### Results for crystals of three elements: effective electron mass and band gap

Calculations with MS2 in VASP 6.6.1 provide the effective electron mass and band gap of 7 crystals of three elements, which are set out in the table below. The geometries were not relaxed anew here, but taken from an earlier relaxation with PBE. The column of mean atomic masses stands apart from the rest, as these values follow from the formula rather than from the calculations.

| crystal | structure | electron mass (mₑ) | band gap (eV) | mean atomic mass (u) |
|---|---|---|---|---|
| Ba2Bi2O5 | P2_1/c | 0.65 | 2.14 | 85.85 |
| Ga3InN4 | Pm | 0.09 | 0.81 | 47.50 |
| BaTiO3 | P4mm | 0.68 | 2.11 | 46.64 |
| CsClO3 | Pmn2_1 | 1.46 | 5.84 | 43.27 |
| TiGeO4 | Pmn2_1 | 0.56 | 1.94 | 30.75 |
| SiGeO4 | P2_1 | 0.57 | 4.36 | 27.45 |
| Al7InN8 | P3m1 | 0.47 | 1.48 | 25.98 |

Looking across the table, the band gap is mostly larger where the effective electron mass is larger, even if this does not hold for every pair of crystals. An exception can be seen in BaTiO3 compared with SiGeO4, since BaTiO3 has a larger effective electron mass (0.68 mₑ as opposed to 0.57 mₑ) but a smaller band gap (2.11 eV as opposed to 4.36 eV). Within this set, CsClO3 has the largest band gap, at 5.84 eV, whereas Ga3InN4 has the smallest band gap, at 0.81 eV.